# Point defects in crystals that contain aluminium, computed maximum gap near the Fermi level and maximum atomic spin moment

Listed here are 15 point defects in crystals that contain aluminium together with their maximum gap near the Fermi level and maximum atomic spin moment, each calculated with LDA in Quantum ESPRESSO. All calculations start from geometries relaxed with PBEsol.

```
crystal    crystal structure                                                                defect  max. gap near the Fermi level (eV)  max. spin moment of an atom (μB)
Al5GaN6                 P31m                             N vacancy (site 3 of 3), cell of 35 atoms                                2.70                             0.068
Al2GaInO6                 R3                                            Cd-doped, cell of 40 atoms                                2.63                             0.107
AlInO3                   R32                                            Pb-doped, cell of 40 atoms                                1.23                             0.125
Al3InO6                   R3                                            Pb-doped, cell of 40 atoms                                1.86                             0.139
Sc3Al2N5                R-3m                            Sc vacancy (site 1 of 2), cell of 39 atoms                                0.70                             0.151
Al2O3                   C2/m                                            Ge-doped, cell of 60 atoms                                3.04                             0.157
Al2AsPO8                 I-4                                            Hg-doped, cell of 24 atoms                                2.85                             0.171
Al2B3N5                  R3m                             B vacancy (site 3 of 3), cell of 39 atoms                                1.80                             0.201
MgAl2O4                  R3m                                            Hg-doped, cell of 28 atoms                                2.58                             0.221
AlBN2                   P3m1  Al vacancy, −1% biaxial strain in the (0001) plane, cell of 35 atoms                                3.69                             0.306
ScAl2GaO6                 R3                                          Ga vacancy, cell of 39 atoms                                4.38                             0.333
Al3GaO6                   R3                                          Ga vacancy, cell of 39 atoms                                4.59                             0.377
Y2ScAlO6               P-6m2                                      H interstitial, cell of 31 atoms                                1.83                             0.438
Ba2TaAlO6             P4/mmm                                          Ta vacancy, cell of 39 atoms                                2.70                             0.466
Li2AlFeO4             Pmn2_1                                             S-doped, cell of 32 atoms                                0.69                             3.550
```

Within this set, the maximum atomic spin moment shows no evident dependence on the maximum gap near the Fermi level. The largest maximum gap near the Fermi level in the table belongs to the Ga vacancy in Al3GaO6, at 4.59 eV. The smallest belongs to S-doped Li2AlFeO4, at 0.69 eV.

Averaged over the 4 crystals that contain gallium, the maximum gap near the Fermi level is 3.58 eV. For the others the average is 2.09 eV. For the Sc vacancy in Sc3Al2N5 and S-doped Li2AlFeO4 the maximum gap near the Fermi level is 0.70 eV and 0.69 eV, nearly equal, whereas the maximum atomic spin moment is clearly different, 0.151 μB and 3.550 μB.